The table lists the mean nearest-neighbour distance, Young's modulus and formation energy of 14 crystals of space group Pm, all calculated with PET-OMat-S in UPET 0.3.1.

| crystal | mean nearest-neighbour distance (Å) | Young's modulus (GPa) | formation energy (eV/atom) |
|---|---|---|---|
| Cu3TeSe | 2.531 | 33 | −0.07 |
| Au3Pd3Sn2 | 2.767 | 47 | −0.29 |
| Ag3Au2PdSn2 | 2.923 | 53 | −0.14 |
| In8As3N5 | 2.283 | 83 | 0.08 |
| Zr4Sb5P3 | 2.809 | 93 | −0.59 |
| TiAl4CoNi2 | 2.429 | 95 | −0.31 |
| Al3In3Co2CuAu | 2.530 | 108 | −0.15 |
| GeSn3C2 | 2.283 | 116 | 0.70 |
| Zr3TiAl3Si | 2.840 | 116 | −0.45 |
| V3Co3Si2GeSn | 2.350 | 153 | −0.26 |
| Ni4Pt3RuSi8 | 2.345 | 160 | −0.55 |
| Pd2PtIrSi4 | 2.428 | 189 | −0.63 |
| Zr3HfSi3Ge | 2.624 | 203 | −0.87 |
| Ti4Ni4Si3Ge | 2.408 | 215 | −0.78 |

Among these crystals, Cu3TeSe has the lowest Young's modulus, 33 GPa, and Ti4Ni4Si3Ge the highest, 215 GPa. The formation energy and the Young's modulus largely run against each other: a higher formation energy usually comes with a lower Young's modulus. GeSn3C2 and Au3Pd3Sn2 provide a counterexample. The formation energy of GeSn3C2 is higher (0.70 eV/atom against −0.29 eV/atom), but the Young's modulus of GeSn3C2 is higher (116 GPa against 47 GPa). The same departure appears when V3Co3Si2GeSn is set against Zr4Sb5P3, since V3Co3Si2GeSn has the higher formation energy of the two (−0.26 eV/atom versus −0.59 eV/atom) while its Young's modulus is higher, at 153 GPa as opposed to 93 GPa. A mean Young's modulus of 173 GPa belongs to the 6 crystals that contain silicon, and one of 78 GPa to all the others.